**Computed values of density of states near the Fermi level and volume per atom in crystals that contain phosphorus**

Each row of the table is one of 16 crystals that contain phosphorus. The columns hold density of states near the Fermi level and volume per atom. These were obtained from calculations with PBE+D3(BJ) in GPAW.

```
crystal            DOS within 0.2 eV of the Fermi level (states/eV per atom)  volume per atom (Å³)
Mo2PTe2 (R-3m)                                                          0.94                  20.7
WPBr (P-6m2)                                                            0.83                  17.8
NbPCl (P3m1)                                                            0.76                  18.8
Cu2PI (P3m1)                                                            0.64                  21.5
SbAsP2Cl2 (P-6m2)                                                       0.56                  24.4
WP2 (I4/mmm)                                                            0.55                  13.3
Li2PbPN (P4/mmm)                                                        0.47                  14.9
ZrMoPCl (Pmm2)                                                          0.46                  16.8
VInP2I2 (P-6m2)                                                         0.46                  25.2
NbPF (P-6m2)                                                            0.42                  15.4
SiGeP2Cl2 (Pmm2)                                                        0.39                  23.7
As4P3I3 (Cm)                                                            0.34                  25.4
RhP4 (Immm)                                                             0.32                  14.6
InPN2 (P3m1)                                                            0.22                  13.8
BiPTe (P3m1)                                                            0.06                  26.8
Ga3SbP2 (P3m1)                                                          0.03                  23.2
```

Knowing the density of states near the Fermi level of a crystal in this table says little about its volume per atom. The density of states near the Fermi level is highest for Mo2PTe2 (0.94 states/eV per atom) and lowest for Ga3SbP2 (0.03 states/eV per atom). Compare SbAsP2Cl2 with WP2. Their density of states near the Fermi level values, 0.56 states/eV per atom and 0.55 states/eV per atom, are nearly the same. Their volume per atom values, 24.4 Å³ and 13.3 Å³, are clearly different.